I ran PBEsol calculations in VASP for 7 films with (110) faces that contain sulfur, and the table collects their surface energy, mean nearest-neighbour distance, electron affinity and band gap.

```
crystal      crystal structure    film  surface energy (J/m²)  mean nearest-neighbour distance (Å)  electron affinity (eV)  band gap (eV)
HgS(110)           zinc blende   8.3 Å                  0.220                                2.480                    4.85            0.7
PbSnS2(110)             P4/mmm   8.8 Å                  0.319                                2.801                    3.64            0.2
CaSO4(110)               F-43m   9.0 Å                  0.398                                1.584                    2.44            4.2
AgGaS2(110)              I-42d  10.0 Å                  0.421                                2.300                    4.28            1.7
GaCuS2(110)              I-42d   3.8 Å                  0.439                                2.211                    3.55            2.2
Li2S(110)         antifluorite  10.1 Å                  0.577                                2.403                    2.04            3.4
SnS2(110)                I-42d   8.1 Å                  0.595                                2.340                    4.89            1.6
```

Mean nearest-neighbour distance ranges from 1.584 Å for CaSO4(110) up to 2.801 Å for PbSnS2(110). On the whole, mean nearest-neighbour distance falls as band gap rises in this table, with some exceptions. One case against the trend: for Li2S(110) the band gap is 3.4 eV and the mean nearest-neighbour distance is 2.403 Å, for AgGaS2(110) the band gap is 1.7 eV and the mean nearest-neighbour distance is 2.300 Å. The larger band gap here comes with the larger mean nearest-neighbour distance.